## Ionisation energy, electron affinity and band gap computed for films that contain tantalum

The following table reports the ionisation energy, electron affinity and band gap of 9 films that contain tantalum. All values were computed at the HSE06 level with VASP. All structures used here were relaxed beforehand with PBEsol.

| crystal | crystal structure | film | ionisation energy (eV) | electron affinity (eV) | band gap (eV) |
|---|---|---|---|---|---|
| LaTaO4(001) | P2_1/c | 7.6 Å | 6.7 | 1.13 | 5.6 |
| NaTaO3(001) | Pnma | 5.5 Å | 7.2 | 2.19 | 5.0 |
| LiTaO3(11-20) | R3c | 10.3 Å | 7.9 | 2.93 | 5.0 |
| Ta2O5(001) | C2/c | 10.7 Å | 8.9 | 4.93 | 4.0 |
| TaNbO5(010) | Cm | 9.6 Å | 7.2 | 3.68 | 3.5 |
| TaVO5(010) | P2_1/m | 5.6 Å | 7.9 | 4.45 | 3.5 |
| Ta2FeO6(100) | P4_2/mnm | 9.6 Å | 6.6 | 4.65 | 1.9 |
| TaCuS3(001) | Pnma | 11.7 Å | 6.2 | 4.96 | 1.2 |
| TaNbAs2(010) | Imm2 | 3.4 Å | 5.1 | 4.84 | 0.3 |

The band gap is largest for LaTaO4(001) (5.6 eV) and smallest for TaNbAs2(010) (0.3 eV). The electron affinity tends to be smaller where the band gap is larger, although the trend is not strict. An exception is Ta2O5(001): its band gap (4.0 eV) is larger than that of Ta2FeO6(100) (1.9 eV), yet its electron affinity (4.93 eV) is larger than that of Ta2FeO6(100) (4.65 eV).